# Calculated density of states near the Fermi level and maximum atomic spin moment of films with (001) faces

Calculated values of the density of states near the Fermi level and maximum atomic spin moment are reported for 8 films with (001) faces. VASP was used throughout, with PBEsol as the method.

\begin{tabular}{lrrrr}
\hline
crystal & crystal structure & film & DOS within 0.2 eV of the Fermi level (states/eV per atom) & max. spin moment of an atom (μB) \\
\hline
Mg2TiAl3Cu2(001) & – & 14 Å, Ti at the surface & 0.6 & 0.97 \\
MnAl2FeSn2(001) & P-4m2 & 17.9 Å & 0.7 & 2.16 \\
MnTe2(001) & Pa-3 & 12.6 Å & 0.9 & 3.19 \\
Co2Si(001) & Pnma & 10.5 Å & 1.0 & 1.11 \\
FeCo2(001) & Cmcm & 6.1 Å & 1.2 & 2.66 \\
Co(001) & Fd-3m & 5.9 Å & 1.2 & 1.81 \\
CoPt(001) & – & 9 Å, Pt at the surface & 1.2 & 1.95 \\
Ta3Fe(001) & – & 13 Å, Fe at the surface & 1.3 & 1.84 \\
\hline
\end{tabular}

When the maximum atomic spin moment is compared with the density of states near the Fermi level, no clear pattern emerges. Averaged over the 4 crystals that contain cobalt, the density of states near the Fermi level is 1.1 states/eV per atom. For the rest of the table, the average is 0.9 states/eV per atom.